**Calculated distance to the site's neighbours, change in volume per atom and maximum gap near the Fermi level of point defects in crystals that contain lithium**

Using the unnamed code with LDA, we computed distance to the site's neighbours, change in volume per atom and maximum gap near the Fermi level for 6 point defects in crystals that contain lithium. The values follow.

```
crystal	crystal structure	defect	mean distance to neighbours (Å)	change in volume (%)	max. gap near the Fermi level (eV)
Li2NbBiO6	R-3	25% Sn	2.05	-0.63	1.7
Li2SiO3	Cmc2_1	Zn-doped, cell of 36 atoms	2.12	3.38	4.3
LiNbO2	P6_3/mmc	P-doped, cell of 32 atoms	2.29	5.36	1.4
LiNbO3	R3c	12.5% K	2.47	3.20	2.3
Li3PSeS3	Cm	Br-doped, cell of 64 atoms	2.52	0.64	1.0
Li3Sb	P6_3/mmc	4.17% Mg	2.93	0.96	0.3
```

The largest maximum gap near the Fermi level belongs to Zn-doped Li2SiO3 (4.3 eV), the smallest to Li3Sb with 4.17% Mg (0.3 eV). Crystals whose distance to the site's neighbours is larger tend to have a smaller maximum gap near the Fermi level. One case against the tendency is Zn-doped Li2SiO3 versus Li2NbBiO6 with 25% Sn: distance to the site's neighbours 2.12 Å against 2.05 Å, but maximum gap near the Fermi level 4.3 eV against 1.7 eV, so the maximum gap near the Fermi level of Zn-doped Li2SiO3 is larger.